Mean nearest-neighbour distance, formation energy and minimum optical phonon frequency in a set of crystals of space group Pm that contain nitrogen

The table below lists mean nearest-neighbour distance, formation energy and minimum optical phonon frequency for 7 crystals of space group Pm that contain nitrogen, calculated with PBEsol in the unnamed code.

| crystal | mean nearest-neighbour distance (Å) | formation energy (eV/atom) | min. optical phonon at Γ (cm⁻¹) |
|---|---|---|---|
| HfSi4GeN8 | 1.761 | -0.9927 | 67.7 |
| TiSi4GeN8 | 1.753 | -1.0324 | 123.5 |
| YMgGaSnN4 | 2.042 | -0.6678 | 96.6 |
| In3BN4 | 1.857 | 0.0149 | -477.8 |
| ScAl2GaN4 | 1.918 | -1.2537 | 144.0 |
| ZrSi4GeN8 | 1.762 | -0.9883 | 65.6 |
| Al2Ga4SbN5 | 1.977 | -0.3646 | 72.7 |

Of all entries, ScAl2GaN4 shows the highest minimum optical phonon frequency (144.0 cm⁻¹) and In3BN4 the lowest (-477.8 cm⁻¹). In most pairs of crystals, the one with the higher minimum optical phonon frequency has the lower formation energy. Compare YMgGaSnN4 and HfSi4GeN8: minimum optical phonon frequency 96.6 cm⁻¹ and 67.7 cm⁻¹, formation energy -0.6678 eV/atom and -0.9927 eV/atom. Here the crystal with the higher minimum optical phonon frequency has the higher formation energy, against the trend. Down the group the minimum optical phonon frequency neither rises nor falls all the way: TiSi4GeN8 123.5 cm⁻¹, ZrSi4GeN8 65.6 cm⁻¹, HfSi4GeN8 67.7 cm⁻¹. The phonon frequencies in the table follow the usual convention, with imaginary frequencies written as negative numbers. If one is present, this form of the structure is not stable. These results say nothing about whether every one of these crystals can actually be made, and some are known only from calculations.